**Results for crystals that contain osmium: mean nearest-neighbour distance, density and formation energy**

Using SevenNet with SevenNet-0, we obtained the mean nearest-neighbour distance, density and formation energy of 14 crystals that contain osmium, listed in the table below. The mean atomic mass is not a result of the calculations. It follows directly from the formula.

| crystal | structure | mean nearest-neighbour distance (Å) | mean atomic mass (u) | density (g/cm³) | formation energy (eV/atom) |
|---|---|---|---|---|---|
| OsSb2 | Pnnm | 2.659 | 144.6 | 10.786 | -0.03 |
| Nb3Os | Pm-3n | 2.667 | 117.2 | 11.203 | -0.26 |
| ZrVMnOs | F-43m | 2.711 | 96.8 | 10.486 | -0.19 |
| Os2Bi2O7 | Fd-3m | 2.084 | 82.8 | 10.584 | -1.11 |
| Os2Sb2O7 | Fd-3m | 2.067 | 66.9 | 9.124 | -1.05 |
| In2Os2O7 | Fd-3m | 2.051 | 65.6 | 9.147 | -1.19 |
| Cu2IrOsO6 | R-3 | 1.926 | 60.6 | 9.416 | -0.69 |
| Ba2NaOsO6 | Fm-3m | 2.159 | 58.4 | 6.534 | -2.03 |
| Sr3ZrOsO7 | I4mm | 2.173 | 54.7 | 6.185 | -2.52 |
| TaOsAs2O8 | I-4 | 1.949 | 54.1 | 7.502 | -1.26 |
| Sc2Os2O7 | Fd-3m | 2.038 | 52.9 | 7.813 | -2.04 |
| LiOsO3 | R-3c | 1.946 | 49.0 | 7.947 | -1.34 |
| LiOsO3 | R3c | 1.964 | 49.0 | 8.105 | -1.36 |
| Li2NbOsO6 | R3 | 1.979 | 39.3 | 6.089 | -1.92 |

Crystals with a higher mean atomic mass mostly have a larger mean nearest-neighbour distance as well. Cu2IrOsO6 and Sc2Os2O7 go against this tendency. Cu2IrOsO6 has the higher mean atomic mass (60.6 u against 52.9 u), yet its mean nearest-neighbour distance, 1.926 Å, is smaller than that of Sc2Os2O7, 2.038 Å. Os2Sb2O7 and Sr3ZrOsO7 do not follow the tendency either. Os2Sb2O7 reaches the higher mean atomic mass of the two (66.9 u against 54.7 u), yet its mean nearest-neighbour distance (2.067 Å) is smaller than that of Sr3ZrOsO7 (2.173 Å). Of all entries, ZrVMnOs has the largest mean nearest-neighbour distance, 2.711 Å, and Cu2IrOsO6 the smallest, 1.926 Å.